## Results for crystals of space group I-42d: formation energy, mean nearest-neighbour distance and density

Below you will find formation energy, mean nearest-neighbour distance and density of 8 crystals of space group I-42d. The numbers come from SevenNet-0 calculations run in SevenNet. Keep in mind that the mean atomic mass is taken from the formula rather than calculated.

| crystal | formation energy (eV/atom) | mean atomic mass (u) | mean nearest-neighbour distance (Å) | density (g/cm³) |
|---|---|---|---|---|
| InSn3 | 0.01 | 118 | 3.06 | 6.8 |
| TlCuSe2 | −0.24 | 106 | 2.51 | 6.6 |
| HfSi2N4 | −1.19 | 42 | 1.80 | 6.5 |
| AgInTe2 | −0.31 | 119 | 2.83 | 5.6 |
| InAgSe2 | −0.43 | 95 | 2.66 | 5.4 |
| GaAgSe2 | −0.46 | 84 | 2.51 | 5.4 |
| ZnBeSe2 | −0.75 | 58 | 2.32 | 4.7 |
| MgSiAs2 | −0.32 | 51 | 2.45 | 3.5 |

- InSn3 comes out on top for formation energy with 0.01 eV/atom, while HfSi2N4 sits at the bottom with −1.19 eV/atom.
- Sorting by mean nearest-neighbour distance mostly sorts by formation energy as well: crystals with a larger mean nearest-neighbour distance generally show a higher formation energy.
- InAgSe2 goes against this: its mean nearest-neighbour distance is larger than that of TlCuSe2 (2.66 Å against 2.51 Å), yet its formation energy is lower (−0.43 eV/atom against −0.24 eV/atom).
- Averaged over the 3 crystals that contain indium, the formation energy is −0.24 eV/atom. The others average −0.59 eV/atom.